**Table of surface energy and mean nearest-neighbour distance: films that contain lithium**

Here we compare 10 films that contain lithium by their surface energy and mean nearest-neighbour distance. The values are not measured but calculated, with SevenNet-l3i5 in SevenNet 0.13.0.

| crystal | crystal structure | film | surface energy (J/m²) | mean nearest-neighbour distance (Å) |
|---|---|---|---|---|
| Li2ZnSi3(11-20) | P3m1 | 6.1 Å | 0.5 | 2.486 |
| LiAlO2(11-20) | R-3m | 7.1 Å | 2.0 | 1.884 |
| LiNbO2(11-20) | P6_3/mmc | 5.8 Å | 1.8 | 2.005 |
| LiFeAs(100) | P4/nmm | 7.6 Å | 0.8 | 2.447 |
| Li2CuO2(010) | Immm | 5.6 Å | 0.6 | 1.927 |
| Li2Ga2Se3S(010) | Cm | 9.8 Å | 0.2 | 2.363 |
| LiTaO3(11-20) | R3c | 7.8 Å | 1.2 | 1.917 |
| LiNbO3(11-20) | R3c | 10.4 Å | 0.9 | 1.904 |
| Li2Mg(100) | Cmcm | 7.3 Å | 0.4 | 2.836 |
| NaLiGa2Te4(100) | I-4 | 6.8 Å | 0.3 | 2.660 |

Looking down the column for surface energy, we find the highest value for LiAlO2(11-20) (2.0 J/m²) and the lowest for Li2Ga2Se3S(010) (0.2 J/m²). Crystals with a higher surface energy mostly have a smaller mean nearest-neighbour distance.

An exception is Li2ZnSi3(11-20): its surface energy is higher than that of Li2Ga2Se3S(010) (0.5 J/m² against 0.2 J/m²), yet its mean nearest-neighbour distance is larger (2.486 Å against 2.363 Å). The comparison of LiNbO2(11-20) with LiNbO3(11-20) provides a further case. For LiNbO2(11-20) the surface energy is 1.8 J/m², which is higher than the 0.9 J/m² found for LiNbO3(11-20), and yet the mean nearest-neighbour distance of LiNbO2(11-20), at 2.005 Å, is larger than that of LiNbO3(11-20), at 1.904 Å.